This data set contains 12 point defects in crystals that contain nitrogen. For each, UPET with PET-OMat-S provides the calculated defect formation energy, maximum shift of a host atom and outward shift of the neighbours.

```
crystal    crystal structure                                               defect  defect formation energy (eV)  max. shift of a host atom (Å)  mean outward shift of neighbours (Å)
Mg2SiSnN4                I-4                  Si-on-Sn antisite, cell of 40 atoms                         -2.78                           0.28                                 -0.28
HfTi2CN2              I4/mmm                  Hf-on-Ti antisite, cell of 30 atoms                         -0.28                           0.06                                  0.03
AlBN2                    R3m                   B-on-Al antisite, cell of 52 atoms                          0.05                           0.20                                 -0.20
InAlN2                  P3m1           N vacancy (next to 4 In), cell of 31 atoms                          0.62                           0.12                                 -0.09
HfTi2N2O                I4mm   Ti vacancy (next to 5 N and 1 O), cell of 29 atoms                          1.29                           0.14                                  0.06
B5AsP2N2                  Cm      P-on-B antisite (site 3 of 5), cell of 40 atoms                          1.93                           0.48                                  0.25
Hf5CN4                  R-3m           Hf vacancy (site 2 of 3), cell of 29 atoms                          2.04                           0.08                                  0.08
Ge3N4                   P31c            N vacancy (site 4 of 4), cell of 27 atoms                          2.43                           0.08                                 -0.08
ZrHfN2                P4/mmm  N vacancy (next to 4 Hf and 2 Zr), cell of 31 atoms                          3.39                           0.04                                  0.03
HfTi5N6                 C2/m           Ti vacancy (site 2 of 3), cell of 23 atoms                          3.44                           0.09                                  0.07
Sc3AlN4                 R-3m                         Al vacancy, cell of 31 atoms                          7.72                           0.12                                  0.12
Al2GaN3                 P3m1           Al vacancy (site 2 of 2), cell of 23 atoms                          8.70                           0.24                                  0.24
```

In most cases, a crystal whose outward shift of the neighbours is larger also has a higher defect formation energy. Compare the P-on-B antisite in B5AsP2N2 with the Ti vacancy in HfTi5N6: the P-on-B antisite in B5AsP2N2 has a larger outward shift of the neighbours (0.25 Å against 0.07 Å), and still its defect formation energy is lower (1.93 eV against 3.44 eV).

The outward shift of the neighbours of the Ti vacancy in HfTi2N2O (0.06 Å) is larger than that of the N vacancy in Ge3N4 (-0.08 Å), and still the defect formation energy of the Ti vacancy in HfTi2N2O, 1.29 eV, is lower than the 2.43 eV of the N vacancy in Ge3N4. This pair also runs against the tendency. Averaged over the 4 crystals that contain aluminium, the defect formation energy comes to 4.27 eV. The other crystals give a mean of 1.43 eV. All defects are neutral. Their energies assume that atoms are exchanged with the pure elements.